**Change in volume per atom and substitution energy of point defects in crystals that contain arsenic**

The table lists change in volume per atom and substitution energy for 20 point defects in crystals that contain arsenic. All values were calculated with PBEsol in GPAW 26.7.0.

| crystal | crystal structure | defect | change in volume (%) | substitution energy (eV) |
|---|---|---|---|---|
| Al2BAs3 | P3m1 | Si-doped, cell of 36 atoms | 2.343 | -0.96 |
| AlB2Sb2As | P3m1 | P-doped, cell of 24 atoms | -1.028 | -0.57 |
| GaB2As3 | P3m1 | Zn-doped, cell of 48 atoms | 1.695 | -0.39 |
| CuAsS | Pnma | Si-doped, cell of 24 atoms | -0.927 | -0.30 |
| Ga3Sb2As | P3m1 | Mg-doped, cell of 24 atoms | 0.791 | -0.15 |
| Na2Mg2SbAs | Pmma | Te-doped, cell of 24 atoms | 0.540 | 0.13 |
| AlGa3Sb2As2 | P-4m2 | Be-doped, cell of 32 atoms | -1.991 | 0.48 |
| Ga8SbAs7 | R3m | Zn-doped, cell of 48 atoms | -0.567 | 0.51 |
| CdSnAs2 | I-42d | Pb-doped, cell of 32 atoms | 0.642 | 0.63 |
| Al5GaAs6 | Pmm2 | Sb-doped, cell of 24 atoms | 1.948 | 0.66 |
| Al2Ga2SbAs3 | Pmm2 | Ge-doped, cell of 32 atoms | -1.305 | 0.67 |
| AlGa5As6 | P3m1 | Zn-doped, cell of 48 atoms | -0.233 | 0.68 |
| Ga3As2P | P3m1 | Zn-doped, cell of 24 atoms | -0.572 | 0.70 |
| Al4SbAs2P | Pm | Ge-doped, cell of 32 atoms | -1.395 | 0.72 |
| CdAs2 | I4_122 | Au-doped, cell of 24 atoms | -0.893 | 0.87 |
| Y2AsBr3 | P4/mmm | Sn-doped, cell of 24 atoms | 2.352 | 1.10 |
| Al3SbAs2 | Imm2 | Si-doped, cell of 30 atoms | -1.641 | 1.15 |
| AlInAs2 | P-4m2 | Ge-doped, cell of 32 atoms | 0.940 | 1.58 |
| Al2AsP | R3m | Ge-doped, +4.5% biaxial strain in the (0001) plane, cell of 28 atoms | -0.388 | 1.59 |
| AlAs | zinc blende | Li-doped, cell of 32 atoms | 0.198 | 1.99 |

Of all entries, Li-doped AlAs has the highest substitution energy (1.99 eV) and Si-doped Al2BAs3 the lowest (-0.96 eV). No clear trend links change in volume per atom to substitution energy in this set. For the 3 entries that contain boron, the mean substitution energy comes to -0.64 eV, while the rest come to 0.77 eV.